Sheets that contain antimony, calculated electron affinity, mean nearest-neighbour distance and minimum direct gap

This table holds calculated electron affinity, mean nearest-neighbour distance and minimum direct gap of 6 sheets that contain antimony. Method: HSE06+D3, program: VASP.

| crystal | form | electron affinity (eV) | mean nearest-neighbour distance (Å) | minimum direct gap (eV) |
|---|---|---|---|---|
| Sb2Te2Se | single layer | 4.3 | 2.9026 | 1.2 |
| GeSbTe3 | single layer | 4.0 | 2.6484 | 1.7 |
| InSbS | 2 layers | 3.5 | 2.6176 | 2.2 |
| SiSbTe3 | 4 layers | 3.9 | 2.5836 | 1.2 |
| SbSe2 | single layer | 3.8 | 2.4889 | 2.3 |
| SbS2 | 4 layers | 3.4 | 2.2973 | 1.7 |

- The electron affinity and the mean nearest-neighbour distance tend to rise together: a larger electron affinity mostly comes with a larger mean nearest-neighbour distance.
- The trend fails for SiSbTe3 against InSbS. Electron affinity: 3.9 eV and 3.5 eV. Mean nearest-neighbour distance: 2.5836 Å and 2.6176 Å. So SiSbTe3 has the larger electron affinity, yet its mean nearest-neighbour distance is smaller.
- The 3 crystals that contain tellurium have a mean electron affinity of 4.1 eV, the others one of 3.6 eV.
- The electron affinity is largest for Sb2Te2Se, at 4.3 eV, and smallest for SbS2, at 3.4 eV.